**Maximum zone-centre phonon frequency without LO shift, elastic constant C33 and Poisson's ratio in a set of crystals of space group I-4m2**

The 15 crystals of space group I-4m2 in the table below are compared by their maximum zone-centre phonon frequency without LO shift, elastic constant C33 and Poisson's ratio, which were computed with UPET at the PET-OMAD-S level.

```json
[
  {"crystal": "AlGa4P5", "max. phonon at Γ, no LO shift (cm⁻¹)": 449.19, "C33 (GPa)": 119.1, "Poisson's ratio": 0.265},
  {"crystal": "Si5C", "max. phonon at Γ, no LO shift (cm⁻¹)": 595.64, "C33 (GPa)": 187.2, "Poisson's ratio": 0.266},
  {"crystal": "Al2GaP3", "max. phonon at Γ, no LO shift (cm⁻¹)": 441.55, "C33 (GPa)": 120.4, "Poisson's ratio": 0.274},
  {"crystal": "Ga2BSbAs2", "max. phonon at Γ, no LO shift (cm⁻¹)": 556.81, "C33 (GPa)": 125.2, "Poisson's ratio": 0.278},
  {"crystal": "La3Ge2N3O4", "max. phonon at Γ, no LO shift (cm⁻¹)": 817.69, "C33 (GPa)": 330.6, "Poisson's ratio": 0.279},
  {"crystal": "Zn4BeS5", "max. phonon at Γ, no LO shift (cm⁻¹)": 562.25, "C33 (GPa)": 115.3, "Poisson's ratio": 0.292},
  {"crystal": "Al2GaIn2N5", "max. phonon at Γ, no LO shift (cm⁻¹)": 727.50, "C33 (GPa)": 219.6, "Poisson's ratio": 0.299},
  {"crystal": "Zn5Te2SeS2", "max. phonon at Γ, no LO shift (cm⁻¹)": 296.02, "C33 (GPa)": 82.4, "Poisson's ratio": 0.301},
  {"crystal": "TiMoC", "max. phonon at Γ, no LO shift (cm⁻¹)": 742.10, "C33 (GPa)": 181.4, "Poisson's ratio": 0.304},
  {"crystal": "Zn4CdS5", "max. phonon at Γ, no LO shift (cm⁻¹)": 328.50, "C33 (GPa)": 98.4, "Poisson's ratio": 0.322},
  {"crystal": "BeCd2Te2S", "max. phonon at Γ, no LO shift (cm⁻¹)": 455.16, "C33 (GPa)": 74.1, "Poisson's ratio": 0.323},
  {"crystal": "NbGeO4", "max. phonon at Γ, no LO shift (cm⁻¹)": 651.49, "C33 (GPa)": 200.9, "Poisson's ratio": 0.346},
  {"crystal": "In2AgAsSe2", "max. phonon at Γ, no LO shift (cm⁻¹)": 214.51, "C33 (GPa)": 65.0, "Poisson's ratio": 0.350},
  {"crystal": "MoGeO4", "max. phonon at Γ, no LO shift (cm⁻¹)": 697.86, "C33 (GPa)": 233.0, "Poisson's ratio": 0.372},
  {"crystal": "Cd7Se2S5", "max. phonon at Γ, no LO shift (cm⁻¹)": 280.22, "C33 (GPa)": 68.5, "Poisson's ratio": 0.375}
]
```

At 817.69 cm⁻¹, the maximum zone-centre phonon frequency without LO shift of La3Ge2N3O4 is the highest in the table, whereas In2AgAsSe2 has the lowest maximum zone-centre phonon frequency without LO shift, with 214.51 cm⁻¹. There is a tendency in the table for a higher maximum zone-centre phonon frequency without LO shift to go together with a higher elastic constant C33, even if not every crystal fits it. Zn4BeS5 does not follow this trend, however: its maximum zone-centre phonon frequency without LO shift is higher than that of Al2GaP3 (562.25 cm⁻¹ against 441.55 cm⁻¹), yet its elastic constant C33, 115.3 GPa, is lower than the 120.4 GPa of Al2GaP3.